## Overview of the volume per atom and formation energy of crystals of three elements

Using the unnamed code with r2SCAN, I obtained the volume per atom and formation energy of 9 crystals of three elements, listed in the table below. The column with the mean atomic mass is determined by the formula of each crystal rather than by the calculations.

```
crystal     structure  volume per atom (Å³)  formation energy (eV/atom)  mean atomic mass (u)
ZrTi3Si8           Cm                14.889                       −0.56                 38.29
LiNbO2       P6_3/mmc                 9.522                       −2.61                 32.96
VAg3O4          I-42m                15.167                       −1.23                 54.82
CaPb3F8         Pm-3m                16.294                       −2.97                 67.81
LuTaO4           P2/c                11.894                       −3.53                 69.99
NaBiTe2          R-3m                33.018                       −0.65                121.79
Co3Pd2Si10       C2/m                13.702                       −0.32                 44.70
InSbS4           Cmmm                23.753                       −0.24                 60.80
ZnHg4S5           R3m                24.666                       −0.36                102.80
```

- The smallest volume per atom in this set is that of LiNbO2 (9.522 Å³), and the largest is that of NaBiTe2 (33.018 Å³).
- Looking at the volumes per atom and mean atomic masses together, a larger volume per atom is mostly accompanied by a higher mean atomic mass.
- For VAg3O4 and LuTaO4, the trend is reversed: VAg3O4 has the larger volume per atom of the two (15.167 Å³ and 11.894 Å³), but the mean atomic mass of VAg3O4 (54.82 u) is lower than that of LuTaO4 (69.99 u).
- The mean volume per atom is 12.194 Å³ among the 3 crystals that contain oxygen and 21.054 Å³ among the others.